Computed maximum gap near the Fermi level, defect formation energy and maximum shift of a host atom for point defects in crystals that contain zirconium

This section records the maximum gap near the Fermi level, defect formation energy and maximum shift of a host atom calculated for 7 point defects in crystals that contain zirconium. All values came from PBEsol calculations carried out in GPAW.

```
crystal    crystal structure                                      defect  max. gap near the Fermi level (eV)  defect formation energy (eV)  max. shift of a host atom (Å)
Zr2SiGeO8              P-4m2                Zr vacancy, cell of 23 atoms                               3.856                        17.791                           0.41
ZrHf2TiO8              P-42m                Hf vacancy, cell of 23 atoms                               3.005                        16.751                           0.30
ZrO2                P4_2/nmc                Zr vacancy, cell of 23 atoms                               3.246                        16.676                           0.28
Zr3SiO8                 Cmmm  O vacancy (next to 3 Zr), cell of 23 atoms                               1.301                         6.304                           0.27
Zr3Si3N8                  R3  N vacancy (next to 1 Si), cell of 27 atoms                               1.407                         3.223                           0.52
Zr3HfO8                I-42m           Zr interstitial, cell of 25 atoms                               1.571                         2.392                           0.26
ZrSnS4                  Imma            H interstitial, cell of 25 atoms                               0.306                        -0.122                           0.19
```

A higher defect formation energy was usually found in the crystals whose maximum gap near the Fermi level was larger. This tendency did not hold for the Zr interstitial in Zr3HfO8 and the O vacancy in Zr3SiO8. Although the Zr interstitial in Zr3HfO8 had the larger maximum gap near the Fermi level (1.571 eV against 1.301 eV), its defect formation energy of 2.392 eV was lower than the 6.304 eV of the O vacancy in Zr3SiO8. No crystal in the table exceeded the Zr vacancy in Zr2SiGeO8 in maximum gap near the Fermi level (3.856 eV), and none fell below the H interstitial in ZrSnS4 (0.306 eV). Defect energies were computed for neutral defects, with atoms exchanged against the pure elements.